**Crystals that contain indium compared by formation energy, basal-plane phonon-limited hole mobility at 300 K and Young's modulus**

For 7 crystals that contain indium we calculated the formation energy, basal-plane phonon-limited hole mobility at 300 K and Young's modulus with PBEsol, running Quantum ESPRESSO, and the results are summarised below. The mobility also draws on other calculations: HSE06 bands from VASP, and GGA electron–phonon couplings from Quantum ESPRESSO.

| crystal | formation energy (eV/atom) | basal-plane phonon-limited hole mobility at 300 K (cm²/(V s)) | Young's modulus (GPa) |
|---|---|---|---|
| ScInN2 (P-4m2) | -0.876 | 40.62 | 119.7 |
| GaInN2 (R3m) | -0.248 | 111.17 | 182.7 |
| Ga2InN3 (P3m1) | -0.349 | 65.67 | 204.6 |
| AlIn2N3 (P3m1) | -0.410 | 72.79 | 168.6 |
| InAlN2 (R3m) | -0.653 | 66.93 | 194.6 |
| AlInAsP (P3m1) | -0.331 | 228.75 | 88.3 |
| InO (I4/mmm) | -1.397 | 7.82 | 67.1 |

In most cases a crystal with a higher basal-plane phonon-limited hole mobility at 300 K also has a higher formation energy. Compare AlIn2N3 and Ga2InN3: 72.79 cm²/(V s) against 65.67 cm²/(V s) for the basal-plane phonon-limited hole mobility at 300 K, but -0.410 eV/atom against -0.349 eV/atom for the formation energy, so the formation energy of AlIn2N3 is lower despite its higher basal-plane phonon-limited hole mobility at 300 K.